The following table contains 7 crystals of three elements. For each, the effective hole mass and band gap were computed with SCAN in VASP 6.6.1.

| crystal | structure | hole mass (mₑ) | band gap (eV) |
|---|---|---|---|
| ZnPbTe2 | P-4m2 | 0.4 | 0.30 |
| Sc2CdS4 | spinel | 0.5 | 1.34 |
| Si2GeC3 | P6_3mc | 0.5 | 2.23 |
| YInN2 | R-3m | 0.6 | 2.04 |
| TiNiGe | half-Heusler | 0.8 | 0.74 |
| LiTaO3 | R3c | 1.8 | 4.44 |
| ZrSiO4 | Pmn2_1 | 1.8 | 3.07 |

As a rule, the crystals whose effective hole mass is larger are also those whose band gap is larger. The tendency is not without exceptions. One departure from the trend concerns TiNiGe and Si2GeC3. With an effective hole mass of 0.8 mₑ, TiNiGe lies above Si2GeC3 at 0.5 mₑ, but its band gap, 0.74 eV, is smaller than that of Si2GeC3, 2.23 eV. Of the crystals in the table, LiTaO3 has the largest band gap at 4.44 eV, and ZnPbTe2 the smallest at 0.30 eV.